The maximum gap near the Fermi level, outward shift of the neighbours and maximum shift of a host atom of tantalum vacancies

With r2SCAN in VASP 6.6.1, the maximum gap near the Fermi level, outward shift of the neighbours and maximum shift of a host atom were calculated for 12 tantalum vacancies. The results are listed in the table.

```
crystal    crystal structure                                      defect  max. gap near the Fermi level (eV)  mean outward shift of neighbours (Å)  max. shift of a host atom (Å)
Na3TaS4                P-43m                Ta vacancy, cell of 31 atoms                                 1.1                                  −0.5                           0.47
Ta3NbO10                  P1  Ta vacancy (site 1 of 3), cell of 27 atoms                                 2.0                                  −0.3                           1.70
TaCu3Se4               P-43m                Ta vacancy, cell of 31 atoms                                 1.2                                  −0.1                           0.14
TaCu3S4                P-43m                Ta vacancy, cell of 31 atoms                                 1.5                                  −0.1                           0.20
Ta2O5                   Cmmm                Ta vacancy, cell of 27 atoms                                 1.7                                  −0.1                           1.29
K2TaNbO6               Fm-3m                Ta vacancy, cell of 39 atoms                                 1.4                                   0.1                           0.12
KTaO3       cubic perovskite                Ta vacancy, cell of 34 atoms                                 2.2                                   0.1                           0.17
LuTaO4                  P2/c                Ta vacancy, cell of 23 atoms                                 2.5                                   0.2                           0.23
TaAgO3                  R-3c                Ta vacancy, cell of 39 atoms                                 1.8                                   0.2                           1.01
YScTa2O8                  P2  Ta vacancy (site 2 of 2), cell of 23 atoms                                 2.5                                   0.3                           0.64
LuScTa2O8                 C2  Ta vacancy (site 1 of 2), cell of 23 atoms                                 2.7                                   0.3                           0.37
LaTa2AlO8                 C2  Ta vacancy (6-fold site), cell of 35 atoms                                 3.0                                   0.7                           1.61
```

Of all entries, the maximum gap near the Fermi level of the Ta vacancy in LaTa2AlO8 is largest (3.0 eV). That of the Ta vacancy in Na3TaS4 is smallest (1.1 eV). In most cases, a larger maximum gap near the Fermi level goes with a larger outward shift of the neighbours. Exceptions may occur. One exception is the Ta vacancy in Ta3NbO10 compared with the Ta vacancy in K2TaNbO6: the Ta vacancy in Ta3NbO10 has the larger maximum gap near the Fermi level of the two (2.0 eV against 1.4 eV), yet its outward shift of the neighbours is smaller (−0.3 Å against 0.1 Å). Averaged over the 9 crystals that contain oxygen, the maximum gap near the Fermi level is 2.2 eV. Averaged over the others, it is 1.3 eV.